This table gives calculated band gaps for 9 crystals that contain magnesium. The method is HSE06@PBE, and the calculations were done in GPAW 26.7.0. Relaxation of the structures was done earlier, using PBEsol. The mean atomic mass is not a calculated result. It follows from the chemical formula.

| crystal | structure | band gap (eV) | mean atomic mass (u) |
|---|---|---|---|
| MgZnCd2F8 | Immm | 5.7 | 39 |
| Mg4GeSnO8 | P3m1 | 4.4 | 30 |
| Mg5Cd3Te8 | P222 | 2.5 | 92 |
| Mg4CdTe5 | R3m | 2.5 | 85 |
| MgGe2PbN4 | Cm | 2.0 | 54 |
| MgSiO3 | R32 | 7.1 | 20 |
| MgPbTeSe | Pmm2 | 0.4 | 110 |
| MgZnGe2O4 | P3m1 | 1.8 | 37 |
| Mg3CdO4 | Pm-3m | 2.7 | 31 |

MgSiO3 has the largest band gap in the table, 7.1 eV. The smallest band gap belongs to MgPbTeSe, at 0.4 eV. As a rule here, the band gap is smaller in crystals whose mean atomic mass is higher. Not every crystal fits. Mg5Cd3Te8 has the higher mean atomic mass (92 u, against 37 u for MgZnGe2O4) but the larger band gap (2.5 eV, against 1.8 eV). Likewise, MgZnCd2F8 has a higher mean atomic mass than Mg3CdO4 (39 u against 31 u), while its band gap is larger (5.7 eV against 2.7 eV). Splitting the table helps here. The 3 crystals that contain tellurium have a mean band gap of 1.8 eV, the others one of 4.0 eV.